# Results for electron affinity, minimum direct gap, ionisation energy and surface energy of films that contain cadmium

For 14 films that contain cadmium, the electron affinity, minimum direct gap, ionisation energy and surface energy were calculated with r2SCAN using VASP, and the values are given below.

\begin{tabular}{lrrrrrr}
\hline
crystal & crystal structure & film & electron affinity (eV) & minimum direct gap (eV) & ionisation energy (eV) & surface energy (J/m²) \\
\hline
CdTiO3(10-11) & R-3 & 8.7 Å & 3.29 & 3.14 & 6.34 & 1.2 \\
MgCdTe2(11-20) & P3m1 & 6.9 Å & 3.25 & 2.63 & 5.88 & 0.3 \\
ZnBeCdSe3(11-20) & P3m1 & 5.9 Å & 3.58 & 2.47 & 6.06 & 0.3 \\
CdZnS2(11-20) & R3m & 11.8 Å & 3.95 & 2.29 & 6.24 & 0.4 \\
ZnCdTe2(11-20) & P3m1 & 8.8 Å & 3.41 & 2.24 & 5.64 & 0.2 \\
CdHgSeS(11-20) & P3m1 & 4.2 Å & 3.90 & 2.12 & 6.02 & 0.2 \\
Mg3Zn2CdO6(10-10) & P31m & 14.9 Å & 3.94 & 2.07 & 6.01 & 1.3 \\
Cd5HgS6(010) & Cm & 6.3 Å & 4.07 & 1.91 & 5.98 & 0.5 \\
Cd5Te4Se(100) & I-4m2 & 9.1 Å & 3.87 & 1.72 & 5.59 & 0.3 \\
Cd4PbS5(010) & C2/m & 7.8 Å & 4.02 & 1.50 & 5.20 & 0.6 \\
CdSnP2(110) & I-42d & 8.3 Å & 4.32 & 1.39 & 5.47 & 0.7 \\
HgCdTe2(11-20) & P3m1 & 11.5 Å & 4.15 & 1.23 & 5.38 & 0.2 \\
CsCd4P3(11-20) & R-3m & 10.9 Å & 3.60 & 0.49 & 4.09 & 0.5 \\
Cd2Ag3BiO6(010) & C2/m & 10.1 Å & 4.98 & 0.19 & 5.17 & 0.6 \\
\hline
\end{tabular}

Of all entries, CdTiO3(10-11) has the largest minimum direct gap, at 3.14 eV, while Cd2Ag3BiO6(010) has the smallest, at 0.19 eV. Crystals with a higher ionisation energy tend to have a larger minimum direct gap as well. An exception is found in CdHgSeS(11-20) and MgCdTe2(11-20): the ionisation energy of CdHgSeS(11-20) is higher (6.02 eV against 5.88 eV), yet its minimum direct gap is smaller (2.12 eV against 2.63 eV).